Calculated elastic constant C12, Poisson's ratio, volume per atom and transverse speed of sound of crystals that contain niobium

All values below come from SevenNet-l3i5+D3(BJ) calculations in SevenNet and give the elastic constant C12, Poisson's ratio, volume per atom and transverse speed of sound of 16 crystals that contain niobium.

| crystal | structure | C12 (GPa) | Poisson's ratio | volume per atom (Å³) | transverse speed of sound (km/s) |
|---|---|---|---|---|---|
| KLiNbSbO6 | R3 | 53.66 | 0.2444 | 12.09 | 4.0 |
| Sr2NbAlO6 | P4/mmm | 105.91 | 0.2522 | 12.26 | 4.3 |
| Li2TaNbO6 | R-3 | 64.00 | 0.2569 | 10.78 | 3.7 |
| NaLiNbSbO6 | R3 | 72.65 | 0.2574 | 11.31 | 4.0 |
| BaNaHfNbO6 | F-43m | 83.08 | 0.2651 | 13.71 | 3.9 |
| LiNbAgSbO6 | R3 | 92.03 | 0.2935 | 11.50 | 3.4 |
| Na2TaNbO6 | R3 | 82.56 | 0.3041 | 12.09 | 3.1 |
| Na2NbBiO6 | R3 | 84.02 | 0.3094 | 12.68 | 3.1 |
| LuNbSi2O8 | I-4m2 | 89.59 | 0.3195 | 10.94 | 4.0 |
| NaNbO3 | R3c | 78.80 | 0.3363 | 12.24 | 3.0 |
| NbInSiGeO8 | I-4m2 | 81.99 | 0.3375 | 11.28 | 3.7 |
| NbInGe2O8 | I-4m2 | 81.49 | 0.3390 | 11.73 | 3.5 |
| LiTaNbAgO6 | R3 | 125.21 | 0.3716 | 12.30 | 1.9 |
| NbRhSi | half-Heusler | 196.69 | 0.4026 | 16.61 | 2.5 |
| NbRhGe | half-Heusler | 164.22 | 0.4134 | 17.45 | 2.0 |
| NbRhPb | half-Heusler | 115.63 | 0.4670 | 20.22 | 0.9 |

The highest Poisson's ratio belongs to NbRhPb (0.4670), the lowest to KLiNbSbO6 (0.2444). A higher Poisson's ratio mostly comes with a lower transverse speed of sound. Compare NbInSiGeO8 with Na2TaNbO6: the Poisson's ratio of NbInSiGeO8 is higher at 0.3375 (against 0.3041), but its transverse speed of sound of 3.7 km/s is higher than the 3.1 km/s of Na2TaNbO6. The 3 crystals that contain rhodium have a mean Poisson's ratio of 0.4277, the rest 0.2990.